**Results for crystals that contain tungsten: effective electron mass and effective hole mass**

This table holds calculated effective electron mass and effective hole mass for 6 crystals that contain tungsten. The calculations used vdW-DF-C09 and were run in SIESTA. Structures were taken from an earlier relaxation with PBE+D3(BJ). Mean atomic mass comes from the chemical formula, not from the calculations.

| crystal | mean atomic mass (u) | electron mass (mₑ) | hole mass (mₑ) |
|---|---|---|---|
| WMoSe3S (P3m1) | 91 | 0.608 | 0.86 |
| W2TeSe3 (P-6m2) | 122 | 0.520 | 1.00 |
| WMoSe2S2 (P3m1) | 84 | 0.553 | 0.77 |
| WSeS (P-3m1) | 98 | 0.439 | 0.69 |
| WMoS4 (R3m) | 68 | 0.594 | 0.63 |
| W4Se7S (P3m1) | 110 | 0.490 | 0.90 |

In most cases, the crystal with the higher mean atomic mass also has the larger effective hole mass. An exception: WSeS has a higher mean atomic mass than WMoSe3S (98 u against 91 u), yet its effective hole mass of 0.69 mₑ is smaller than the 0.86 mₑ of WMoSe3S. For W2TeSe3 the effective hole mass is 1.00 mₑ, the largest value here. For WMoS4 it is 0.63 mₑ, the smallest value.